The table below lists the mean nearest-neighbour distance and minimum direct gap of 6 sheets that contain iodine, all calculated with vdW-DF-C09 in SIESTA 5.4.2.

```
crystal            form  mean nearest-neighbour distance (Å)  minimum direct gap (eV)
In2SbI     single layer                                2.992                      1.1
CdI2       single layer                                2.811                      2.9
MgI2       single layer                                2.764                      3.9
Ag4I2BrCl      2 layers                                2.740                      1.4
YIO            2 layers                                2.603                      3.7
IO3        single layer                                1.934                      1.3
```

Sorting the crystals by minimum direct gap does not bring any order into the mean nearest-neighbour distance.